### Crystals of space group Pmm2: formation energies

r2SCAN calculations performed in VASP 6.6.1 provide the formation energies of the 17 crystals of space group Pmm2 collected here. Of the quantities in the table, the mean atomic mass alone is fixed by the formula and is not a calculated result.

| crystal | formation energy (eV/atom) | mean atomic mass (u) |
|---|---|---|
| BaTi2PbO6 | −3.00 | 53.6 |
| Sr2TiSnO6 | −2.98 | 43.8 |
| Mg3ZnSeS3 | −1.42 | 39.2 |
| CsAlTeS | −0.99 | 79.9 |
| Ba10Al10InSn | −0.40 | 85.3 |
| Ti3WSi4 | −0.36 | 55.0 |
| Ni8SiGe3 | −0.30 | 59.6 |
| TaVNi6 | −0.26 | 73.0 |
| AlGa2InSb4 | −0.23 | 96.0 |
| In12CuAg2Au | −0.03 | 115.9 |
| NiRuWMo | 0.09 | 109.9 |
| Ag3Sb | 0.11 | 111.3 |
| TiCu6W | 0.15 | 76.6 |
| Si5Sn3 | 0.16 | 62.1 |
| Si3GeSnC3 | 0.21 | 39.0 |
| ZrSiC2 | 0.37 | 35.8 |
| SnGeSiC | 0.44 | 57.9 |

Within this set, the formation energy gives no useful indication of the mean atomic mass.